Density, mean nearest-neighbour distance and band gap of crystals that contain oxygen

Using VASP 6.6.1 at the PBE level, we calculated the density, mean nearest-neighbour distance and band gap of 8 crystals that contain oxygen. The values are listed below. Note the mean atomic mass column: it comes straight from the formula rather than from the calculations. Calculations with PBE normally overestimate the volume slightly, and therefore underestimate the density slightly.

<table>
<tr><th>crystal</th><th>structure</th><th>density (g/cm³)</th><th>mean nearest-neighbour distance (Å)</th><th>mean atomic mass (u)</th><th>band gap (eV)</th></tr>
<tr><td>K2TaNbO6</td><td>R-3m</td><td>5.7</td><td>2.18</td><td>44.80</td><td>1.76</td></tr>
<tr><td>Ca2HfSnO6</td><td>Fm-3m</td><td>5.8</td><td>2.21</td><td>47.34</td><td>3.55</td></tr>
<tr><td>NbV2WO8</td><td>Pmmm</td><td>6.3</td><td>1.98</td><td>42.22</td><td>0.00</td></tr>
<tr><td>LaGaO3</td><td>cubic perovskite</td><td>7.1</td><td>2.12</td><td>51.33</td><td>3.36</td></tr>
<tr><td>Na2ZnSi2O6</td><td>Fdd2</td><td>3.0</td><td>1.78</td><td>23.96</td><td>3.87</td></tr>
<tr><td>Ca2VNiO6</td><td>P4/mmm</td><td>4.4</td><td>2.01</td><td>28.58</td><td>0.00</td></tr>
<tr><td>MgCu5O6</td><td>Cm</td><td>5.1</td><td>1.96</td><td>36.50</td><td>0.00</td></tr>
<tr><td>ScTiBi2O6</td><td>R3</td><td>7.6</td><td>2.09</td><td>60.68</td><td>0.00</td></tr>
</table>

The band gap and the density do not appear to be related in any clear way for these crystals.